The table holds calculated electron affinity, minimum direct gap and ionisation energy. It covers 11 films that contain scandium. The calculations used SCAN in VASP 6.6.1. Structures: relaxed first with PBE, a separate method.

| crystal | crystal structure | film | electron affinity (eV) | minimum direct gap (eV) | ionisation energy (eV) |
|---|---|---|---|---|---|
| Sc3AlN4(11-20) | R-3m | 7.8 Å | 2.92 | 0.6 | 3.498 |
| Sc2GeTe4(100) | I-4m2 | 8.9 Å | 4.20 | 0.7 | 4.856 |
| YSc3Ga2In3N9(010) | – | 7 Å, Ga at the surface | 4.21 | 0.7 | 4.834 |
| Li2ScBiS4(010) | C2/m | 5.7 Å | 4.38 | 0.9 | 5.236 |
| Sc3InN4(010) | P2_1/m | 6.5 Å | 3.15 | 1.1 | 4.260 |
| YSc3Al2In3N9(010) | – | 7 Å, Al at the surface | 3.82 | 1.2 | 4.865 |
| ScAlN2(11-20) | R-3m | 9.2 Å | 2.59 | 1.7 | 3.943 |
| YScInN3(010) | – | 7 Å, Y at the surface | 2.48 | 1.8 | 4.048 |
| La2YSc3In3N9(010) | – | 7 Å, La at the surface | 1.89 | 1.8 | 3.452 |
| ScGaN2(11-20) | P3m1 | 6.8 Å | 2.39 | 2.3 | 4.623 |
| LaLu2ScO6(11-20) | – | 8 Å, Sc at the surface | 2.03 | 3.3 | 5.190 |

In most cases a larger electron affinity goes with a smaller minimum direct gap. This is a tendency, not a law. An exception: Li2ScBiS4(010) has a larger electron affinity than Sc3AlN4(11-20) (4.38 eV against 2.92 eV). Its minimum direct gap is larger all the same (0.9 eV against 0.6 eV).